Listed below are the density and mean nearest-neighbour distance of 11 crystals of space group P4/nmm. The numbers come from calculations with EAM as the method and LAMMPS as the code. Mean atomic masses were worked out from the formulas and do not depend on the method of calculation.

| crystal | density (g/cm³) | mean nearest-neighbour distance (Å) | mean atomic mass (u) |
|---|---|---|---|
| CoCu | 8.831 | 2.51 | 61 |
| AlCu | 5.431 | 2.55 | 45 |
| Ti2CoCu | 6.236 | 2.58 | 55 |
| Ti2NiCu | 6.226 | 2.58 | 54 |
| CoAg | 9.736 | 2.59 | 83 |
| TiTaCu | 10.015 | 2.71 | 97 |
| AgPt | 15.961 | 2.73 | 151 |
| Ta4Co2WMo | 14.646 | 2.74 | 140 |
| AgPd | 11.227 | 2.76 | 107 |
| TaW | 18.064 | 2.79 | 182 |
| TiAg | 7.305 | 2.92 | 78 |

In most pairs of crystals, the one with the higher mean atomic mass also has the larger mean nearest-neighbour distance. Compare AgPt with TiAg: although AgPt has the higher mean atomic mass, 151 u as opposed to 78 u, its mean nearest-neighbour distance (2.73 Å) is smaller than that of TiAg (2.92 Å). In the mean nearest-neighbour distance column, the top value is found for TiAg and the bottom value for CoCu, 2.92 Å and 2.51 Å respectively.